The mean nearest-neighbour distance and surface energy of 20 films that contain yttrium were computed with SevenNet-0 in SevenNet. The table collects the results.

| crystal | crystal structure | film | mean nearest-neighbour distance (Å) | surface energy (J/m²) |
|---|---|---|---|---|
| LaY(11-20) | P3m1 | 7.4 Å | 3.475 | 0.5 |
| YMg(110) | CsCl type | 10.8 Å | 3.255 | 0.6 |
| YHg(110) | CsCl type | 15.6 Å | 3.197 | 0.6 |
| YSb(001) | rock salt | 9.2 Å | 3.053 | 0.5 |
| YMgTl(10-10) | P-62m | 6.5 Å | 3.009 | 0.8 |
| YTlS2(11-20) | R-3m | 5.9 Å | 2.794 | 0.7 |
| YAuGe(11-20) | P6_3mc | 8.9 Å | 2.741 | 1.0 |
| YGa2(11-20) | P6/mmm | 8.5 Å | 2.699 | 1.1 |
| Y2Te2O(11-20) | P-6m2 | 8.0 Å | 2.635 | 0.2 |
| YNi(010) | Pnma | 8.1 Å | 2.586 | 1.1 |
| YN(110) | rock salt | 5.2 Å | 2.388 | 2.3 |
| YInN2(100) | P4/nmm | 5.2 Å | 2.327 | 1.8 |
| LaYO3(010) | P2_1/m | 7.5 Å | 2.227 | 1.0 |
| Ba2YNbO6(110) | Fm-3m | 12.0 Å | 2.184 | 1.1 |
| LuYO3(11-20) | P3m1 | 7.2 Å | 2.145 | 1.4 |
| YSc2N3(10-10) | P-3m1 | 8.5 Å | 2.107 | 2.4 |
| Y2HfO5(001) | Cmcm | 10.9 Å | 2.104 | 1.2 |
| LiYO2(010) | P2_1/c | 12.2 Å | 1.990 | 1.2 |
| YAlN2(11-20) | R3m | 5.1 Å | 1.948 | 0.9 |
| YAlGaN3(100) | P2_1 | 10.2 Å | 1.937 | 1.4 |

Crystals with a larger mean nearest-neighbour distance mostly have a lower surface energy. Compare YN(110) and YAlN2(11-20). The mean nearest-neighbour distance is 2.388 Å for YN(110) and 1.948 Å for YAlN2(11-20). The surface energy of YN(110), 2.3 J/m², is nevertheless higher than that of YAlN2(11-20), 0.9 J/m². Y2Te2O(11-20) and YNi(010) are close in mean nearest-neighbour distance (2.635 Å, 2.586 Å) but not in surface energy (0.2 J/m², 1.1 J/m²).